This table holds calculated maximum atomic spin moment and mean nearest-neighbour distance for 15 films that contain nickel, obtained with PBEsol in the unnamed plane-wave code.

| crystal | crystal structure | film | max. spin moment of an atom (μB) | mean nearest-neighbour distance (Å) |
|---|---|---|---|---|
| Ni6AuPd(110) | – | 8 Å, Au at the surface | 0.774 | 2.4441 |
| AlCoNiIr(110) | – | 8 Å, Ni at the surface | 1.510 | 2.4359 |
| CeNiAs(11-20) | P6_3/mmc | 8.1 Å | 0.792 | 2.4959 |
| NiPd(110) | – | 8 Å, Ni at the surface | 0.880 | 2.5263 |
| Mn2NiPd(110) | – | 8 Å, Mn at the surface | 3.757 | 2.4785 |
| TiNiO3(0001) | R-3 | 18.1 Å | 1.464 | 1.8878 |
| MnGaNi2(100) | – | 8 Å, Mn at the surface | 3.749 | 2.4409 |
| FeNiB(010) | Ima2 | 7.5 Å | 2.406 | 2.0295 |
| Fe2Co4Ni(100) | – | 10 Å, Co at the surface | 2.641 | 2.4111 |
| NiWO4(110) | P2/c | 10.6 Å | 1.529 | 1.8658 |
| Fe6Co5Ni(010) | Cmmm | 11.9 Å | 2.863 | 2.3897 |
| Fe5Co4Ni(110) | P4/mmm | 5.9 Å | 2.889 | 2.3775 |
| Ni3Cu(111) | Cu3Au type | 10.1 Å | 0.562 | 2.4365 |
| Fe2Co3NiIr(100) | – | 10 Å, Ir at the surface | 2.611 | 2.4336 |
| FeNi3(111) | Cu3Au type | 4.0 Å | 2.823 | 2.3857 |

Of all entries, the maximum atomic spin moment was largest for Mn2NiPd(110) (3.757 μB) and smallest for Ni3Cu(111) (0.562 μB). We saw no clear link between the maximum atomic spin moment and the mean nearest-neighbour distance of these crystals. With almost equal maximum atomic spin moment (1.510 μB for AlCoNiIr(110), 1.529 μB for NiWO4(110)), the two differed clearly in mean nearest-neighbour distance, at 2.4359 Å and 1.8658 Å.